Computed work function and density of states near the Fermi level for sheets that contain sulfur

Here are the calculated work function and density of states near the Fermi level of 8 sheets that contain sulfur. Method: LDA, run in CP2K. All crystal structures had been relaxed with PBE+D3(BJ) before these calculations.

| crystal | form | work function (eV) | DOS within 0.2 eV of the Fermi level (states/eV per atom) |
|---|---|---|---|
| TiSnSe3S | 3 layers | 5.90 | 0.23 |
| NiPS3 | single layer | 5.29 | 0.61 |
| VSnSeS3 | 2 layers | 5.79 | 0.49 |
| VSn2S6 | single layer | 6.21 | 0.43 |
| ZrMoS4 | 2 layers | 6.37 | 0.60 |
| VS2 | 3 layers | 6.16 | 0.64 |
| FeS | single layer | 4.81 | 0.52 |
| MoSnS4 | 2 layers | 6.05 | 0.35 |

The largest work function is found for ZrMoS4 (6.37 eV), the smallest work function for FeS (4.81 eV). There is no clear trend between density of states near the Fermi level and work function among these crystals. NiPS3 and ZrMoS4 have nearly the same density of states near the Fermi level (0.61 states/eV per atom and 0.60 states/eV per atom). Their work function differs clearly: 5.29 eV against 6.37 eV.